Crystals that contain mercury: volume per atom and effective electron mass

Below are the volume per atom and effective electron mass of 7 crystals that contain mercury. They were calculated, not measured. The method was HSE06+D3, and the program was VASP.

| crystal | volume per atom (Å³) | electron mass (mₑ) |
|---|---|---|
| HgI (I4/mmm) | 37.216 | 0.213 |
| HgBr (I4/mmm) | 31.896 | 0.363 |
| HgCl (I4/mmm) | 28.785 | 0.622 |
| HgSe (Pnma) | 28.759 | 0.417 |
| HgS (P3_221) | 25.421 | 0.538 |
| HgF (I4/mmm) | 19.221 | 0.401 |
| HgO (Pnma) | 17.220 | 1.315 |

The table shows a tendency. A larger volume per atom usually comes with a smaller effective electron mass. An exception appears with HgCl and HgF. With 28.785 Å³, HgCl has the larger volume per atom, while HgF has 19.221 Å³. The effective electron mass of HgCl, 0.622 mₑ, is larger than the 0.401 mₑ of HgF.